**Calculated density and volume per atom of crystals that contain nitrogen**

For 17 crystals that contain nitrogen, the density and volume per atom below were computed with PBE using the unnamed plane-wave code. The mean atomic mass is not a calculated result but follows from the formula.

\begin{tabular}{lrrr}
\hline
crystal & density (g/cm³) & volume per atom (Å³) & mean atomic mass (u) \\
\hline
BeN (R3m) & 2.52 & 7.6 & 11.51 \\
CrAl3N4 (P4/mmm) & 4.55 & 8.6 & 23.62 \\
ZrMnN2 (P4/mmm) & 7.19 & 10.1 & 43.54 \\
Cr3N (P4/mmm) & 6.44 & 11.0 & 42.50 \\
Al3BN2 (I4mm) & 2.94 & 11.3 & 19.96 \\
Al3BN2 (P3m1) & 2.80 & 11.8 & 19.96 \\
TaN (P-3m1) & 12.74 & 12.7 & 97.48 \\
Sc2GaN3 (P6/mmm) & 4.24 & 13.2 & 33.61 \\
Os3N2 (P-3m1) & 12.98 & 15.3 & 119.74 \\
Ta2AlN2 (P6/mmm) & 8.93 & 15.5 & 83.38 \\
Ta5N (P-3m1) & 15.60 & 16.3 & 153.13 \\
Al2MoN3 (P6/mmm) & 3.25 & 16.3 & 31.99 \\
AlGa3N2 (P4/mmm) & 3.90 & 18.8 & 44.03 \\
ZnSn2N2 (P4mm) & 5.83 & 18.8 & 66.16 \\
Ca2Ti2N (P-3m1) & 3.04 & 20.8 & 37.98 \\
Ga3SbN2 (P6/mmm) & 3.58 & 27.7 & 59.82 \\
Ca2Zr2N (I4/mmm) & 2.98 & 30.9 & 55.32 \\
\hline
\end{tabular}

The density ranges from 2.52 g/cm³ for BeN to 15.60 g/cm³ for Ta5N. Broadly, mean atomic mass and density rise together, so a higher mean atomic mass usually means a higher density.

The trend fails for Ca2Zr2N against CrAl3N4. With the higher mean atomic mass (55.32 u against 23.62 u), Ca2Zr2N has the lower density (2.98 g/cm³ against 4.55 g/cm³). Although the atoms of Ca2Zr2N are heavier, its volume per atom of 30.9 Å³, against 8.6 Å³ for CrAl3N4, makes it the less dense of the two.